# Minimum direct gaps in a set of crystals that contain gallium

Below are the minimum direct gaps of 12 crystals that contain gallium. They were calculated with PBEsol. The program was PySCF 2.15.1. The mean atomic mass is fixed by the composition. It was not calculated.

```
crystal    structure  minimum direct gap (eV)  mean atomic mass (u)
GaBN2           P3m1                      3.3                  27.1
GaAlN2        Pmn2_1                      2.9                  31.2
ScAlGaN3        P3m1                      2.0                  30.6
Sc2GaN3        P-3m1                      1.9                  33.6
Sc2GaInN4       P2/m                      1.8                  41.3
Al2GaInP4       Pmm2                      1.5                  45.3
Ga3AlAs4       P-43m                      0.7                  67.0
Ga2InN3       P6_3mc                      0.5                  49.4
AlGa5As6        P3m1                      0.4                  68.8
GaCuSeS           Cc                      0.3                  61.1
AlGa3Sb4       P-43m                      0.3                  90.4
Sc2GaInN4       Pmmm                      0.2                  41.3
```

The minimum direct gap ranges from 0.2 eV for Sc2GaInN4 (Pmmm) to 3.3 eV for GaBN2. The table shows a tendency. The mean atomic mass mostly falls as the minimum direct gap grows.

Ga3AlAs4 and Sc2GaInN4 (Pmmm) go against this tendency. The minimum direct gap of Ga3AlAs4 is larger, at 0.7 eV against 0.2 eV. Yet its mean atomic mass is higher, at 67.0 u against 41.3 u. Consider the 7 crystals that contain nitrogen. Their minimum direct gap has a mean of 1.8 eV. The other crystals have a mean minimum direct gap of 0.6 eV.